In this exercise we look at 8 crystals with the rock-salt structure. Their minimum direct gaps were calculated with PBE0, using PySCF, and are listed in the table. Structures were not relaxed with the method used here but earlier, with PBEsol. Mean atomic masses come straight from the formula, not from the calculations.

| crystal | mean atomic mass (u) | minimum direct gap (eV) |
|---|---|---|
| CuCl | 49.50 | 3.8 |
| CaSe | 59.52 | 4.8 |
| NaI | 74.95 | 5.4 |
| LiI | 66.92 | 6.1 |
| CaO | 28.04 | 6.9 |
| LiBr | 43.42 | 7.0 |
| CsCl | 84.18 | 7.1 |
| NaCl | 29.22 | 7.3 |

- NaCl has the largest minimum direct gap in the table, 7.3 eV, and CuCl the smallest, 3.8 eV.
- In this table, no clear link between the minimum direct gap and the mean atomic mass can be seen.
- LiBr and CsCl have nearly the same minimum direct gap (7.0 eV and 7.1 eV), but clearly different values of mean atomic mass: 43.42 u and 84.18 u.